## Table of mean nearest-neighbour distance and density for crystals that contain sodium

Calculations with SevenNet-l3i5 in SevenNet gave mean nearest-neighbour distance and density for 11 crystals that contain sodium, as tabulated below. Unlike the other columns, mean atomic mass follows from the formula alone.

| crystal | mean atomic mass (u) | mean nearest-neighbour distance (Å) | density (g/cm³) |
|---|---|---|---|
| Na3Sb (Fm-3m) | 47.7 | 3.27 | 2.938 |
| Na4SeS (Amm2) | 33.8 | 2.81 | 2.516 |
| NaBiS2 (P4/mmm) | 74.0 | 2.78 | 5.273 |
| Na4Mg2SeS3 (Pmm2) | 31.6 | 2.67 | 2.012 |
| Na2PbO2 (C2/c) | 57.0 | 2.21 | 4.596 |
| NaScO2 (I4_1/amd) | 25.0 | 2.13 | 3.553 |
| Na2TiWO6 (R3) | 37.4 | 2.01 | 5.329 |
| Na2GeO3 (Cmc2_1) | 27.8 | 1.95 | 3.199 |
| NaLiO2 (Cmcm) | 15.5 | 1.84 | 2.189 |
| RbNa3O12 (I-42m) | 21.7 | 1.69 | 2.489 |
| Na3LiB4O8 (P1) | 15.4 | 1.57 | 2.021 |

Crystals with a higher mean atomic mass mostly have a higher density as well. Na4SeS and NaScO2 do not fit this pattern. Mean atomic mass is higher for Na4SeS (33.8 u against 25.0 u), while its density is lower (2.516 g/cm³ against 3.553 g/cm³). Na4SeS has the heavier atoms, yet it is less dense than NaScO2. The reason is the volume per atom: 22.3 Å³ for Na4SeS against 11.7 Å³ for NaScO2. Density is highest for Na2TiWO6 (5.329 g/cm³) and lowest for Na4Mg2SeS3 (2.012 g/cm³).